The table lists volume per atom and density for 7 crystals that contain zinc, calculated with HSE12 in the unnamed plane-wave code. Mean atomic mass is not a calculated result. It follows from the formula.

```
crystal	structure	volume per atom (Å³)	mean atomic mass (u)	density (g/cm³)
Ca2ZnTe3	P6_322	29.935	88.06	4.88
CaZnTe2	P-31m	28.429	90.16	5.27
CaZn5Te6	P-31m	25.224	94.38	6.21
ZnTe	NiAs type	23.761	96.49	6.74
ZnCd2Co6Si3	Cmmm	11.760	60.67	8.57
Zn2CdCo6Si3	Cmmm	11.270	56.75	8.36
ZnCo2Si	P4/mmm	10.671	52.83	8.22
```

In most pairs of crystals, the one with the larger volume per atom has the lower density. ZnCd2Co6Si3 and ZnCo2Si break the pattern. Volume per atom: 11.760 Å³ for ZnCd2Co6Si3, 10.671 Å³ for ZnCo2Si. Density: 8.57 g/cm³ for ZnCd2Co6Si3, 8.22 g/cm³ for ZnCo2Si, so the density of ZnCd2Co6Si3 is higher. The mean atomic mass of ZnCd2Co6Si3 is 60.67 u, compared with 52.83 u for ZnCo2Si. This is why ZnCd2Co6Si3 ends up denser although each of its atoms takes more room. Density is mean atomic mass over volume per atom.